This table collects calculated density, volume per atom and formation energy for 8 crystals that contain thallium. The calculations were carried out in SIESTA with PBEsol. The column for mean atomic mass follows from the formula alone and did not need any calculation.

| crystal | structure | density (g/cm³) | volume per atom (Å³) | mean atomic mass (u) | formation energy (eV/atom) |
|---|---|---|---|---|---|
| CaTlBi | half-Heusler | 7.4 | 34.087 | 151.15 | −0.31 |
| TlBi2 | P6/mmm | 11.1 | 31.174 | 207.45 | −0.04 |
| Tl4As3 | R-3m | 9.5 | 25.894 | 148.90 | 0.17 |
| LiTlGe | P6_3mc | 7.1 | 22.120 | 94.65 | −0.06 |
| TlO | I4/mmm | 8.8 | 20.839 | 110.19 | −0.68 |
| LiTl | CsCl type | 8.7 | 20.248 | 105.66 | −0.26 |
| V2TlS2 | I4/mmm | 6.7 | 18.477 | 74.08 | −0.73 |
| ScTlCu2O4 | P-3m1 | 6.6 | 13.914 | 55.05 | −1.50 |

Crystals whose formation energy is higher mostly turn out to have a higher density as well. LiTlGe goes against this. Its formation energy is higher than that of TlO (−0.06 eV/atom against −0.68 eV/atom), yet its density is lower (7.1 g/cm³ against 8.8 g/cm³). Of the crystals in the table, Tl4As3 has the highest formation energy (0.17 eV/atom) and ScTlCu2O4 has the lowest formation energy (−1.50 eV/atom).